Computed reflectance at 589 nm, onset of strong absorption and extinction coefficient at 589 nm of crystals of three elements

For 17 crystals of three elements I computed reflectance at 589 nm, onset of strong absorption and extinction coefficient at 589 nm at the PBEsol level in GPAW. The table gives the values.

```
crystal,structure,reflectance at 589 nm (%),onset of absorption above 10 per μm (eV),extinction coefficient at 589 nm
NaHS,Pmc2_1,8.1,5.0,0.00
Mg5HgO6,P-6m2,11.3,4.0,0.23
CaAg2S2,P-3m1,25.5,2.6,0.36
YCuS2,P-4m2,32.5,2.2,0.31
Al2TeS2,I4_1md,23.7,2.8,0.00
Mg5ZnO6,P-6m2,9.3,4.3,0.00
GeSnO3,cubic perovskite,26.3,3.0,0.00
Ca4H3F5,P-43m,7.0,5.1,0.00
Ba3P2S8,P-3m1,21.8,3.2,0.00
CaHF,half-Heusler,7.8,4.9,0.00
Ba3As2S8,P-3m1,23.2,2.8,0.21
SrSiO3,cubic perovskite,11.6,6.6,0.00
TiSnCl6,Fm-3m,24.4,2.4,0.12
CuBS2,I-42d,29.5,2.9,0.02
TiGeO3,cubic perovskite,32.1,2.8,0.06
PbTiO3,cubic perovskite,28.4,2.6,0.03
Sc2Ge2O7,C2/m,11.4,4.6,0.00
```

Crystals with a higher reflectance at 589 nm mostly have a lower onset of strong absorption. This does not hold for CuBS2 and TiSnCl6. Although CuBS2 has the higher reflectance at 589 nm (29.5 % against 24.4 %), its onset of strong absorption of 2.9 eV is higher than that of TiSnCl6, 2.4 eV. The mean onset of strong absorption is 5.0 eV for the 3 crystals that contain hydrogen and 3.3 eV for those that do not. The largest value of onset of strong absorption in this set, 6.6 eV, is that of SrSiO3. The smallest, 2.2 eV, is that of YCuS2.